Listed below are the shear modulus, band gap and volume per atom of 12 crystals that contain selenium, as calculated with PBE in SIESTA 5.4.2. Unlike the other columns, the mean atomic mass is simply worked out from the formula.

| crystal | shear modulus (GPa) | band gap (eV) | volume per atom (Å³) | mean atomic mass (u) |
|---|---|---|---|---|
| GeSe (rock salt) | 44 | 0.2 | 23.6 | 75.80 |
| LiInSe2 (R-3m) | 29 | 0.8 | 22.4 | 69.93 |
| ZnSe (zinc blende) | 27 | 1.2 | 24.3 | 72.18 |
| ZnSe (wurtzite) | 25 | 1.5 | 23.5 | 72.18 |
| Ba2SeS (P4/mmm) | 23 | 2.4 | 35.5 | 96.42 |
| Na4SeSO8 (F222) | 22 | 3.0 | 13.9 | 23.64 |
| Sc2Te2Se (P-6m2) | 17 | 0.0 | 31.2 | 84.82 |
| Cd2SeS (P-4m2) | 15 | 0.8 | 28.0 | 83.96 |
| Cd4Se3S (P-43m) | 15 | 0.7 | 29.0 | 89.83 |
| NaLi2AgSe2 (P-4m2) | 13 | 1.3 | 22.0 | 50.45 |
| GaAuSe2 (R3m) | 9 | 0.0 | 27.1 | 106.16 |
| Na3SbSe2S2 (Fmm2) | 7 | 1.1 | 26.2 | 51.60 |

GeSe has the highest shear modulus of all entries (44 GPa), while Na3SbSe2S2 has the lowest (7 GPa). The volume per atom does not follow the shear modulus in any clear way in this set.

The volumes here come from PBE, which usually gives them slightly larger than measured. The densities are therefore slightly too low.